**Band gap, effective electron mass and effective hole mass of crystals of four elements**

Using CP2K 2026.2 with PBEsol, the band gap, effective electron mass and effective hole mass were calculated for 17 crystals of four elements. The table below shows what came out. The crystal structures used here were relaxed beforehand with a different method, r2SCAN. The mean atomic mass is not a result of the calculations. It follows directly from the chemical formula.

| crystal | band gap (eV) | electron mass (mₑ) | mean atomic mass (u) | hole mass (mₑ) |
|---|---|---|---|---|
| LaLuTa2O8 (P2) | 3.98 | 1.8 | 66.98 | 2.5 |
| LaScGa2O6 (I-42m) | 3.11 | 1.4 | 41.93 | 1.0 |
| TaNbV2O10 (Pm) | 1.67 | 1.4 | 38.27 | 2.4 |
| Y3Sc3Ta2O14 (C2) | 3.52 | 1.2 | 44.89 | 1.7 |
| BaSrTe4O12 (Amm2) | 1.88 | 1.1 | 51.52 | 2.0 |
| LiWSbO6 (Imma) | 2.77 | 1.0 | 45.39 | 2.6 |
| ZrHf2SiO8 (Cmmm) | 2.52 | 0.9 | 50.36 | 2.1 |
| YScB2S6 (R-3) | 1.58 | 0.9 | 34.78 | 0.6 |
| LaYGa2O6 (I-42m) | 3.48 | 0.7 | 46.33 | 0.8 |
| TaPb2BiO6 (Amm2) | 1.56 | 0.5 | 90.03 | 0.6 |
| MgPb2TeO6 (Fm-3m) | 2.27 | 0.5 | 66.23 | 0.6 |
| Cs2TeI3Cl3 (Fmm2) | 1.61 | 0.4 | 97.83 | 0.8 |
| Sr3HfSnO7 (I4mm) | 2.89 | 0.4 | 56.00 | 1.3 |
| Si2GeSnO8 (Imm2) | 2.52 | 0.3 | 31.29 | 1.4 |
| Rb2Au2ICl5 (P1) | 0.55 | 0.2 | 86.90 | 0.3 |
| Rb2Au2I3Cl3 (P1) | 0.37 | 0.1 | 105.19 | 0.2 |
| Hg2PbTe2Se (Cm) | 0.35 | 0.1 | 157.09 | 0.5 |

Taking the mean effective electron mass over the 3 crystals that contain lanthanum gives 1.3 mₑ. For the remaining crystals, the mean is 0.6 mₑ. Comparing any two crystals in the table, the one with the larger effective hole mass will usually have the larger effective electron mass too. This is a general pattern rather than a rule without exceptions. One exception is given by Si2GeSnO8 and YScB2S6, with values of effective hole mass of 1.4 mₑ and 0.6 mₑ and values of effective electron mass of 0.3 mₑ and 0.9 mₑ. Here the crystal with the larger effective hole mass, Si2GeSnO8, has the smaller effective electron mass. Keep in mind that PBEsol usually gives band gaps that are smaller than measured band gaps. Calculations like these cannot show whether all of the crystals can be made, and some of them have so far existed only on paper.